Band gaps of crystals of space group P3m1 that contain tellurium

The following table gives the band gaps of 10 crystals of space group P3m1 that contain tellurium. The values are results of revPBE calculations carried out in GPAW 26.7.0. No relaxation was performed at this stage. The structures had already been relaxed with PBEsol. Unlike the other quantities, the mean atomic mass requires no calculation beyond the formula.

| crystal | band gap (eV) | mean atomic mass (u) |
|---|---|---|
| MgZnTe2 | 1.46 | 86 |
| MgZn2Te3 | 1.54 | 90 |
| Mg2HgTe2Se | 0.51 | 97 |
| Cd8Te3Se5 | 0.27 | 105 |
| Cd2TeSe | 0.38 | 108 |
| Zn2HgTe2Se | 0.00 | 111 |
| InAuTe2 | 0.00 | 142 |
| AuSbTe2 | 0.00 | 143 |
| Hg2TeSe | 0.00 | 152 |
| AuBiTe2 | 0.00 | 165 |

The mean atomic mass and the band gap broadly run against each other: crystals whose mean atomic mass is higher mostly have a smaller band gap. A departure from this is found for MgZn2Te3 and MgZnTe2. Although the mean atomic mass of MgZn2Te3 is higher (90 u versus 86 u), its band gap is larger (1.54 eV versus 1.46 eV).